This table contains calculated electron affinity, band gap and ionisation energy for 9 films that contain oxygen. Method: PBE. Program: SIESTA. The crystal structures were relaxed beforehand with PBEsol.

| crystal | crystal structure | film | electron affinity (eV) | band gap (eV) | ionisation energy (eV) |
|---|---|---|---|---|---|
| SrLaGaO4(100) | I4mm | 9.6 Å | 1.565 | 2.7 | 4.223 |
| WPbO4(001) | I4_1/a | 8.9 Å | 3.844 | 3.0 | 6.805 |
| YTaO4(010) | P2/c | 16.3 Å | 3.317 | 4.1 | 7.407 |
| TiWO5(100) | Pmn2_1 | 9.4 Å | 5.290 | 0.9 | 6.213 |
| Ag8SO3(111) | – | 11 Å, S at the surface | 4.377 | 0.6 | 5.024 |
| La2CdSnO6(001) | P2_1/c | 12.0 Å | 3.409 | 1.8 | 5.202 |
| KClO4(001) | Pnma | 7.3 Å | 1.384 | 5.9 | 7.293 |
| YZnPO(11-20) | R-3m | 9.6 Å | 2.607 | 1.3 | 3.894 |
| ZrGeO4(010) | Cmmm | 13.4 Å | 6.060 | 1.2 | 7.253 |

A larger band gap mostly goes with a smaller electron affinity in this set. The tendency does not hold in every case. Compare WPbO4(001) and YZnPO(11-20): the former has the larger band gap (3.0 eV against 1.3 eV), but its electron affinity is larger (3.844 eV against 2.607 eV).